This table gives the formation energy, minimum optical phonon frequency and mean nearest-neighbour distance of 15 crystals of space group R3m that contain chlorine. The figures were calculated, using PET-OMat-S within UPET.

| crystal | formation energy (eV/atom) | min. optical phonon at Γ (cm⁻¹) | mean nearest-neighbour distance (Å) |
|---|---|---|---|
| CsYBr2Cl2 | -2.14 | 26.5 | 2.9226 |
| RbYBr2Cl2 | -2.13 | 36.6 | 2.8999 |
| KYBr2Cl2 | -2.12 | 45.3 | 2.8843 |
| NaYBr2Cl2 | -2.03 | 45.8 | 2.8517 |
| Cs2MoBr3Cl3 | -1.48 | 28.9 | 2.7715 |
| K2MoBr3Cl3 | -1.41 | -33.5 | 2.7184 |
| BaZrPCl | -1.33 | 93.3 | 2.7937 |
| Na2MoBr3Cl3 | -1.23 | -52.7 | 2.5637 |
| BaHfPCl | -1.21 | 83.7 | 2.7684 |
| Cu3Ag2BrCl4 | -0.50 | 18.0 | 2.4105 |
| AlCuAsCl | -0.49 | -47.2 | 2.3447 |
| Ni3Sn2PCl | -0.30 | 83.9 | 2.3330 |
| MnCdAsCl | -0.30 | 25.4 | 2.5535 |
| NiAgAsCl | -0.22 | 25.3 | 2.4494 |
| Hg2BiCl | -0.19 | -40.6 | 2.8761 |

For the formation energy, the extremes are Hg2BiCl (-0.19 eV/atom) and CsYBr2Cl2 (-2.14 eV/atom), the former being the highest and the latter the lowest. There is a tendency, rather than a strict rule, for a larger mean nearest-neighbour distance to accompany a lower formation energy.

Compare Hg2BiCl with Na2MoBr3Cl3. The mean nearest-neighbour distance is 2.8761 Å for Hg2BiCl and 2.5637 Å for Na2MoBr3Cl3, so Hg2BiCl has the larger mean nearest-neighbour distance, but its formation energy is higher: -0.19 eV/atom against -1.23 eV/atom. Of the crystals in the table, 4 contain yttrium. Their formation energy averages -2.10 eV/atom, against -0.79 eV/atom for the others. The series NaYBr2Cl2 -2.03 eV/atom, KYBr2Cl2 -2.12 eV/atom, RbYBr2Cl2 -2.13 eV/atom, CsYBr2Cl2 -2.14 eV/atom replaces one element by the next one down its group, and the formation energy drops each time. With mean nearest-neighbour distances of 2.5637 Å and 2.5535 Å, Na2MoBr3Cl3 and MnCdAsCl are close in this respect, yet the formation energy is -1.23 eV/atom for the one and -0.30 eV/atom for the other. Negative entries in the phonon table are imaginary frequencies. Where they appear, the structure is not stable as given.